Calculated distance to the site's neighbours, maximum gap near the Fermi level and change in volume per atom of zinc-doped crystals

Here we have 10 zinc-doped crystals. For each one the table gives the distance to the site's neighbours, maximum gap near the Fermi level and change in volume per atom. These are calculated values, from PBEsol runs in VASP 6.6.1.

```
crystal,crystal structure,defect,mean distance to neighbours (Å),max. gap near the Fermi level (eV),change in volume (%)
Na3Sb,P6_3/mmc,"Zn-doped, cell of 24 atoms",3.35,0.271,-0.9
AlSb,wurtzite,"Zn-doped, cell of 36 atoms",2.62,0.902,-0.5
CdSiAs2,I-42d,"Zn-doped, cell of 32 atoms",2.50,0.622,-1.2
CuP2,P2_1/c,"Zn-doped, cell of 24 atoms",2.42,0.700,1.1
AlAgS2,P3m1,"Zn-doped, cell of 36 atoms",2.40,1.684,0.1
Ga3InP4,P-43m,"Zn-doped, cell of 32 atoms",2.36,1.187,-0.3
ScAlGaN3,I4mm,"Zn-doped, cell of 30 atoms",2.20,0.743,0.4
AlInO3,R32,"Zn-doped, cell of 40 atoms",2.17,2.559,-1.2
CaMgSi2O6,C2/c,"Zn-doped, cell of 40 atoms",2.10,4.690,0.2
ScAlInN3,P3m1,"Zn-doped, cell of 36 atoms",2.00,1.046,-1.6
```

Now compare change in volume per atom and distance to the site's neighbours. In this table there is no clear relation between them.